Calculations with LDA in VASP 6.6.1 gave the densities of states near the Fermi level of the 9 crystals of space group P-3m1 shown below. Prior to the calculations, each structure was relaxed using PBEsol. Unlike the other columns, the mean atomic mass requires no calculation, only the formula.

| crystal | mean atomic mass (u) | DOS within 0.2 eV of the Fermi level (states/eV per atom) |
|---|---|---|
| HfCu2P2 | 73.5 | 0.130 |
| Li5In4 | 54.9 | 0.166 |
| Nb4CN3 | 53.2 | 0.301 |
| Y3Si2I | 75.0 | 0.331 |
| Y3Si2Br | 67.1 | 0.334 |
| In3Ni2 | 92.4 | 0.337 |
| Y3Si2Cl | 59.7 | 0.340 |
| Zr2TiN3 | 45.4 | 0.340 |
| HfNb2N3 | 67.7 | 0.417 |

The mean atomic mass and the density of states near the Fermi level show no evident connection here. The density of states near the Fermi level decreases at every step along Y3Si2Cl 0.340 states/eV per atom, Y3Si2Br 0.334 states/eV per atom, Y3Si2I 0.331 states/eV per atom, where a single element is replaced by the one below it in the same group.